For 8 crystals that contain aluminium, the table reports longitudinal speed of sound, mean nearest-neighbour distance and Poisson's ratio. All entries come from GFN1-xTB calculations run in tblite. Calculations like these say nothing about whether all the crystals can be made. Some of them exist only on paper.

| crystal | structure | longitudinal speed of sound (km/s) | mean nearest-neighbour distance (Å) | Poisson's ratio |
|---|---|---|---|---|
| Al4GaP5 | R3m | 6.8 | 2.404 | 0.265 |
| AlAs | Pa-3 | 5.1 | 2.387 | 0.275 |
| Al3Ga3As4P2 | Cm | 5.2 | 2.409 | 0.283 |
| Al2GaAs2P | P1 | 5.3 | 2.403 | 0.298 |
| Al2Ga2SbAsP2 | C2 | 5.2 | 2.416 | 0.303 |
| Al2GaAs3 | Cc | 4.9 | 2.429 | 0.305 |
| AlGaIn2P4 | Pm | 5.4 | 2.432 | 0.310 |
| AlGaIn6P8 | Pm | 5.0 | 2.511 | 0.323 |

At 2.511 Å, the mean nearest-neighbour distance of AlGaIn6P8 is the largest listed. AlAs sits at the other end with 2.387 Å. Across the table, Poisson's ratio mostly increases along with mean nearest-neighbour distance, so a larger mean nearest-neighbour distance tends to mean a higher Poisson's ratio. Consider Al4GaP5 and AlAs. Although the mean nearest-neighbour distance of Al4GaP5 is larger (2.404 Å against 2.387 Å), its Poisson's ratio is lower: 0.265 against 0.275.